# Crystals of space group Cm: Young's modulus, mean nearest-neighbour distance and transverse speed of sound

Listed below are the Young's modulus, mean nearest-neighbour distance and transverse speed of sound of 12 crystals of space group Cm, as calculated with PET-OMAD-S in UPET. The column for mean atomic mass comes straight from the formula of each crystal, not from the calculations.

```json
[
  {"crystal": "Sc4AlInSb6", "Young's modulus (GPa)": 17, "mean nearest-neighbour distance (Å)": 2.76, "mean atomic mass (u)": 87.68, "transverse speed of sound (km/s)": 1.18},
  {"crystal": "Al2In6Sb7As", "Young's modulus (GPa)": 55, "mean nearest-neighbour distance (Å)": 2.68, "mean atomic mass (u)": 104.38, "transverse speed of sound (km/s)": 1.98},
  {"crystal": "ZrTaV4", "Young's modulus (GPa)": 64, "mean nearest-neighbour distance (Å)": 2.63, "mean atomic mass (u)": 79.32, "transverse speed of sound (km/s)": 1.61},
  {"crystal": "AlGa2InSb3As", "Young's modulus (GPa)": 65, "mean nearest-neighbour distance (Å)": 2.59, "mean atomic mass (u)": 90.18, "transverse speed of sound (km/s)": 2.21},
  {"crystal": "Ba2Mg4SbAs3", "Young's modulus (GPa)": 72, "mean nearest-neighbour distance (Å)": 2.83, "mean atomic mass (u)": 71.84, "transverse speed of sound (km/s)": 2.62},
  {"crystal": "Si2Sn", "Young's modulus (GPa)": 83, "mean nearest-neighbour distance (Å)": 2.43, "mean atomic mass (u)": 58.29, "transverse speed of sound (km/s)": 2.85},
  {"crystal": "AlGaIn2AsP3", "Young's modulus (GPa)": 86, "mean nearest-neighbour distance (Å)": 2.42, "mean atomic mass (u)": 61.77, "transverse speed of sound (km/s)": 2.75},
  {"crystal": "GaB4As5", "Young's modulus (GPa)": 204, "mean nearest-neighbour distance (Å)": 2.10, "mean atomic mass (u)": 48.76, "transverse speed of sound (km/s)": 3.97},
  {"crystal": "AlGa3In2N6", "Young's modulus (GPa)": 207, "mean nearest-neighbour distance (Å)": 1.95, "mean atomic mass (u)": 45.82, "transverse speed of sound (km/s)": 3.63},
  {"crystal": "ZrHf3Si8", "Young's modulus (GPa)": 223, "mean nearest-neighbour distance (Å)": 2.56, "mean atomic mass (u)": 70.95, "transverse speed of sound (km/s)": 3.52},
  {"crystal": "WMoAs2P2", "Young's modulus (GPa)": 254, "mean nearest-neighbour distance (Å)": 2.36, "mean atomic mass (u)": 81.93, "transverse speed of sound (km/s)": 3.41},
  {"crystal": "HfNb5C3N3", "Young's modulus (GPa)": 378, "mean nearest-neighbour distance (Å)": 2.18, "mean atomic mass (u)": 60.09, "transverse speed of sound (km/s)": 4.04}
]
```

As a tendency, transverse speed of sound and Young's modulus rise together. Entries with a higher transverse speed of sound generally show a higher Young's modulus. Not every pair follows this. GaB4As5 has a higher transverse speed of sound than WMoAs2P2, 3.97 km/s against 3.41 km/s, yet its Young's modulus is lower: 204 GPa against 254 GPa.

At the top end of the Young's modulus range stands HfNb5C3N3 with 378 GPa. The bottom end is Sc4AlInSb6 with 17 GPa. Similar transverse speed of sound (3.97 km/s for GaB4As5, 4.04 km/s for HfNb5C3N3) goes here with a clearly different Young's modulus (204 GPa and 378 GPa). The 4 crystals that contain antimony have a mean Young's modulus of 52 GPa. For the others, the mean is 187 GPa.